The following table holds formation energy and minimum direct gap of 7 crystals of space group I4/mmm that contain oxygen, as computed with PBE in VASP. Unlike the other columns, the mean atomic mass is read off the formula rather than computed.

| crystal | formation energy (eV/atom) | minimum direct gap (eV) | mean atomic mass (u) |
|---|---|---|---|
| BaSrCa2Ti4O12 | −3.109 | 1.8 | 34.4 |
| Li2PbSb2O7 | −1.519 | 0.9 | 48.0 |
| LiAuO | −1.014 | 1.5 | 73.3 |
| LiCuO | −1.217 | 1.8 | 28.8 |
| Sr3Hf2O7 | −3.276 | 3.9 | 61.0 |
| LiAgO | −1.059 | 1.7 | 43.6 |
| Sr4Ti3O10 | −3.127 | 2.2 | 38.5 |

- We see a general tendency for a larger minimum direct gap to go with a lower formation energy.
- Not every pair follows the pattern. For LiAgO and Li2PbSb2O7, the minimum direct gaps are 1.7 eV and 0.9 eV, so LiAgO has the larger minimum direct gap, yet the formation energies are −1.059 eV/atom and −1.519 eV/atom, and the formation energy of LiAgO is the higher one.
- The formation energy is highest for LiAuO (−1.014 eV/atom) and lowest for Sr3Hf2O7 (−3.276 eV/atom).
- Down one group of the periodic table the formation energy increases step by step: LiCuO −1.217 eV/atom, LiAgO −1.059 eV/atom, LiAuO −1.014 eV/atom.